### Calculated density of states near the Fermi level and substitution energy of hafnium-doped crystals

I have now computed density of states near the Fermi level and substitution energy for 9 hafnium-doped crystals with PBE, running VASP 6.6.1, and the results are collected in the following table.

| crystal | crystal structure | defect | DOS within 0.4 eV of the Fermi level (states/eV per atom) | substitution energy (eV) |
|---|---|---|---|---|
| KIn4 | I4/mmm | Hf-doped, cell of 25 atoms | 0.46 | 2.19 |
| Nb3B2 | P4/mbm | Hf-doped, cell of 30 atoms | 0.35 | 0.34 |
| ZrSi2 | Cmcm | Hf-doped, cell of 30 atoms | 0.25 | 0.30 |
| YScCo4B4 | P4/mmm | Hf-doped, cell of 40 atoms | 0.47 | 0.18 |
| TiSi | Pnma | Hf-doped, cell of 32 atoms | 0.42 | 0.08 |
| Ti | Cmmm | Hf-doped, +3% biaxial strain in the (10-10) plane, cell of 36 atoms | 1.21 | -0.08 |
| TaNi3 | Pmmn | Hf-doped, cell of 32 atoms | 0.63 | -0.46 |
| TaNbC2 | P-3m1 | Hf-doped, cell of 32 atoms | 0.38 | -0.51 |
| WSiGe | I4mm | Hf-doped, cell of 27 atoms | 0.26 | -0.56 |

- Of the crystals in the table, Hf-doped Ti has the highest density of states near the Fermi level (1.21 states/eV per atom) and Hf-doped ZrSi2 the lowest density of states near the Fermi level (0.25 states/eV per atom).
- I looked for a trend between density of states near the Fermi level and substitution energy but found none that is clear in these data.
- Averaged over the 3 crystals that contain silicon, the density of states near the Fermi level is 0.31 states/eV per atom. For the rest it is 0.58 states/eV per atom.

The defects are neutral, and their energies are for atoms exchanged with the pure elements.